### Formation energy, mean nearest-neighbour distance and density of crystals that contain aluminium

Below are 11 crystals that contain aluminium with their formation energy, mean nearest-neighbour distance and density, each calculated with PET-OMAD-S using UPET.

```
crystal             formation energy (eV/atom)  mean nearest-neighbour distance (Å)  density (g/cm³)
Ta2Al12WMo (Pmmm)                       −0.256                                2.690              6.6
TaAl7CuMo2 (Cm)                         −0.249                                2.611              6.4
AlGaIn3Sb5 (Pm)                         −0.081                                2.715              5.4
AlGa2Sb3 (Imm2)                         −0.119                                2.647              5.1
Al2Ga2AsN3 (Cm)                         −0.565                                1.990              4.8
YSc3Al3N7 (R3m)                         −1.636                                2.157              4.6
Ti3NbAl4 (P4/mmm)                       −0.386                                2.793              4.5
Al2InAs2P (P3m1)                        −0.363                                2.437              4.1
Al4GaAs5 (Cm)                           −0.405                                2.457              4.0
Al3InAs2P2 (P-4m2)                      −0.418                                2.433              3.7
Al3As2P (Cm)                            −0.473                                2.405              3.3
```

- The formation energy tends to be higher where the mean nearest-neighbour distance is larger.
- Ti3NbAl4 runs against this: its mean nearest-neighbour distance is larger than that of TaAl7CuMo2 (2.793 Å against 2.611 Å), but its formation energy is lower (−0.386 eV/atom against −0.249 eV/atom).
- The largest mean nearest-neighbour distance belongs to Ti3NbAl4, the smallest to Al2Ga2AsN3.